This table gives calculated values of the distance to the site's neighbours and density of states near the Fermi level for 17 point defects in crystals that contain barium. The calculations used PBEsol and were carried out in VASP 6.6.1.

```
crystal     crystal structure                      defect  mean distance to neighbours (Å)  DOS within 0.4 eV of the Fermi level (states/eV per atom)
BaFe2AsP                 I4mm   K-doped, cell of 25 atoms                           3.5995                                                      0.754
BaMg4Si3               P4/mmm                    8.33% Ge                           2.4670                                                      0.189
Ba2CuH6                  Cmce                     8.33% O                           1.9181                                                      0.162
Ba2TaSnO6              P4/mmm                       25% K                           2.9352                                                      0.076
BaPtSb                  P-6m2  Ga-doped, cell of 24 atoms                           2.4667                                                      0.577
BaMoO3       cubic perovskite                     4.17% N                           1.9014                                                      0.346
BaSrSi4                  P2/m  La-doped, cell of 24 atoms                           3.1415                                                      0.333
BaNiS2                 P4/nmm                      25% Al                           2.3479                                                      0.470
Ba5Al5Pb                P-6m2  Zn-doped, cell of 33 atoms                           2.6386                                                      0.510
BaCuO2                   Cmcm                       25% N                           1.8226                                                      0.456
Ba2ZrTaO6              P4/mmm   K-doped, cell of 30 atoms                           2.9469                                                      0.156
BaRu2As2               I4/mmm                      10% Zn                           2.5084                                                      0.473
BaSn5                  P6/mmm                      20% Ge                           2.9619                                                      0.471
Ba2HfRuO6              P4/mmm                     8.33% F                           2.1785                                                      0.310
BaPd2As2               P4/mmm                      25% Sb                           2.7391                                                      0.500
BaN2                     C2/c                      25% Zr                           2.5199                                                      0.468
Ba2LaCu3O7               Pmmm                     14.3% N                           1.9119                                                      0.433
```

No evident connection between the distance to the site's neighbours and the density of states near the Fermi level can be discerned in these data. Although the distance to the site's neighbours of Ba2TaSnO6 with 25% K (2.9352 Å) is close to that of BaSn5 with 20% Ge (2.9619 Å), the two crystals differ markedly in density of states near the Fermi level: 0.076 states/eV per atom against 0.471 states/eV per atom.